Effective hole mass and band gap for a set of crystals that contain silicon

For 16 crystals that contain silicon, the effective hole mass and band gap were calculated with LDA using VASP. The values are given below.

```
crystal	structure	hole mass (mₑ)	band gap (eV)
ZrHf4TiSi2O16	P-4m2	5.927	4.0
Hf4TiSi2GeO16	P-4m2	3.443	4.2
Si3SnO8	C2	3.284	3.5
NbAlSiGeO8	I-4m2	2.381	3.4
Zr2SiGeO8	C2/m	1.696	1.3
Hf2SiSnO8	Immm	1.543	2.1
HfSiGeSnO8	P-1	1.484	2.3
HfSi2SnO8	Pmmm	1.421	2.0
Si2GeSnO8	Pmmm	1.308	2.6
Si3GeO8	C2/m	1.226	4.1
HfSi5N8	Pm	1.225	2.9
Si4GePbN8	R3m	0.941	0.9
Be2SiSnN4	Aem2	0.931	2.6
BaSr2Al3Si3H3	R3	0.535	0.5
SiC3	Fmm2	0.495	0.6
Si9Ge	R3m	0.206	0.4
```

Where a crystal has a larger band gap than another, its effective hole mass is in most cases larger as well. An exception is found for HfSi5N8 and Zr2SiGeO8: HfSi5N8 has the larger band gap of the two (2.9 eV against 1.3 eV), yet its effective hole mass is smaller (1.225 mₑ against 1.696 mₑ).

Likewise, for Si3GeO8 and Hf2SiSnO8 the band gap is larger for Si3GeO8 (4.1 eV against 2.1 eV), while the effective hole mass of Si3GeO8 is smaller (1.226 mₑ against 1.543 mₑ). The mean effective hole mass is 2.371 mₑ for the 10 crystals that contain oxygen and 0.722 mₑ for all others in the table. The largest effective hole mass in the table is found for ZrHf4TiSi2O16 (5.927 mₑ), and the smallest effective hole mass for Si9Ge (0.206 mₑ).